The table lists 14 crystals of 5 elements. For each one it gives the mean nearest-neighbour distance and maximum zone-centre phonon frequency without LO shift. All values were calculated with MACE-MPA-0 in MACE.

| crystal | structure | mean nearest-neighbour distance (Å) | max. phonon at Γ, no LO shift (cm⁻¹) |
|---|---|---|---|
| Li2Sc2SiGe3O12 | P1 | 1.784 | 928.95 |
| ZrHfVGeO8 | I-4 | 1.883 | 741.86 |
| Sc3ZnGaCdO8 | R3m | 2.063 | 635.36 |
| CaLaTiFeO6 | F-43m | 2.112 | 662.90 |
| KLaZrTiO6 | P2/m | 2.131 | 758.55 |
| Ba2Ca2MgPd3O8 | P4/mmm | 2.152 | 761.02 |
| SrNdTaZnO6 | F-43m | 2.159 | 838.32 |
| CaLiNbSnO6 | F-43m | 2.165 | 856.92 |
| BaNaTiBiO6 | F-43m | 2.180 | 707.72 |
| BaSrTiPbO6 | F-43m | 2.186 | 719.33 |
| BaFePbBiO6 | F-43m | 2.223 | 617.75 |
| TaReWAsP2 | Cm | 2.466 | 344.26 |
| TiAlIn2SbAs3 | Cm | 2.576 | 302.45 |
| Al3In3Bi2SbAs3 | Cm | 2.656 | 270.40 |

Al3In3Bi2SbAs3 has the largest mean nearest-neighbour distance in the table, at 2.656 Å. Li2Sc2SiGe3O12 has the smallest, at 1.784 Å. The maximum zone-centre phonon frequency without LO shift and the mean nearest-neighbour distance tend to move in opposite directions. Where the maximum zone-centre phonon frequency without LO shift is higher, the mean nearest-neighbour distance is usually smaller. CaLiNbSnO6 and Sc3ZnGaCdO8 go against the trend. The maximum zone-centre phonon frequency without LO shift is 856.92 cm⁻¹ for CaLiNbSnO6 and 635.36 cm⁻¹ for Sc3ZnGaCdO8. But the mean nearest-neighbour distance is 2.165 Å for CaLiNbSnO6 and 2.063 Å for Sc3ZnGaCdO8, so it is larger for CaLiNbSnO6.